# Crystals of space group C2: formation energy, maximum atomic spin moment and mean nearest-neighbour distance

This table gives formation energy, maximum atomic spin moment and mean nearest-neighbour distance for 11 crystals of space group C2, all values calculated with rev-vdW-DF2 in VASP.

```
crystal,formation energy (eV/atom),max. spin moment of an atom (μB),mean nearest-neighbour distance (Å)
TiCrCl6,-1.514,2.99,2.3688
TiMnIr2Br12,-0.889,4.27,2.5043
MnH4SCl2O,-0.764,4.43,1.5341
MnCrP2S6,-0.470,3.94,2.1511
MnSnP2S6,-0.436,4.20,2.1905
CuMoP2S6,-0.343,2.10,2.1309
FeCoP2S6,-0.329,2.97,2.1138
MnGeP2Se6,-0.172,4.16,2.3371
NiSnP2Se6,-0.144,1.01,2.3497
NiGeP2Se6,-0.113,1.08,2.3250
NiSiP2Se6,-0.053,0.84,2.3128
```

The maximum atomic spin moment ranges from 0.84 μB for NiSiP2Se6 to 4.43 μB for MnH4SCl2O. A higher formation energy tends to go with a smaller maximum atomic spin moment. The tendency does not hold for MnSnP2S6 and TiCrCl6: the formation energy of MnSnP2S6 is higher (-0.436 eV/atom against -1.514 eV/atom), while its maximum atomic spin moment is larger (4.20 μB against 2.99 μB). Along NiSiP2Se6 0.84 μB, NiGeP2Se6 1.08 μB, NiSnP2Se6 1.01 μB, with one element descending its group, the maximum atomic spin moment shows no uniform trend.

Calculations of this kind do not show whether all of these crystals can be made, and some exist only on paper.